# Minimum direct gap, surface energy and electron affinity of films with (010) faces that contain sulfur

Unnamed-code calculations with r2SCAN gave the minimum direct gap, surface energy and electron affinity of the 11 films with (010) faces that contain sulfur set out in the table.

| crystal | crystal structure | film | minimum direct gap (eV) | surface energy (J/m²) | electron affinity (eV) |
|---|---|---|---|---|---|
| In3BiS6(010) | P2_1/m | 7.7 Å | 1.704 | 0.42 | 4.70 |
| Ag2GeTeS2(010) | Imm2 | 17.8 Å | 0.490 | 0.27 | 4.69 |
| BaTiAg2S4(010) | I222 | 10.5 Å | 1.046 | 0.28 | 4.60 |
| ZnCd2Hg2S5(010) | Cm | 8.1 Å | 1.658 | 0.35 | 4.42 |
| SrS3(010) | Aea2 | 16.1 Å | 1.494 | 0.32 | 3.64 |
| Ga4CdBi4S(010) | R3m | 4.4 Å | 1.477 | 0.30 | 3.62 |
| Pb3Se2S(010) | Immm | 9.1 Å | 1.129 | 0.28 | 3.49 |
| PbSO3(010) | P2_1/m | 8.0 Å | 2.959 | 0.49 | 3.28 |
| YS2(010) | C2/m | 6.4 Å | 1.952 | 0.81 | 2.93 |
| Mg2CdSeS2(010) | Cmc2_1 | 3.6 Å | 3.517 | 0.42 | 2.89 |
| BaSrZn2S2O2(010) | Amm2 | 3.9 Å | 3.115 | 0.56 | 2.09 |

Where the surface energy is higher, the minimum direct gap is mostly larger as well, though not in every case. Compare YS2(010) and Mg2CdSeS2(010). Although YS2(010) has the higher surface energy (0.81 J/m², with 0.42 J/m² for Mg2CdSeS2(010)), its minimum direct gap is smaller, at 1.952 eV against 3.517 eV. The minimum direct gap is largest for Mg2CdSeS2(010) (3.517 eV) and smallest for Ag2GeTeS2(010) (0.490 eV).